# Results for crystals of space group P4/mmm: shear modulus and transverse speed of sound

Computed values of the shear modulus and transverse speed of sound are given for 6 crystals of space group P4/mmm. We used optB86b-vdW within VASP 6.6.1.

| crystal | shear modulus (GPa) | transverse speed of sound (km/s) |
|---|---|---|
| CuIr | 74 | 2.150 |
| NbIr | 114 | 2.762 |
| AlRu2Si | 122 | 3.834 |
| TaMoC2 | 202 | 4.167 |
| ZrTaC2 | 205 | 4.463 |
| YScN2 | 139 | 5.197 |

In most cases, the crystals with a higher transverse speed of sound also have a higher shear modulus. Compare YScN2 with TaMoC2. The transverse speed of sound is higher for YScN2 (5.197 km/s against 4.167 km/s). The shear modulus is lower for YScN2 (139 GPa against 202 GPa). ZrTaC2 has the highest shear modulus in the table, at 205 GPa. CuIr has the lowest, at 74 GPa.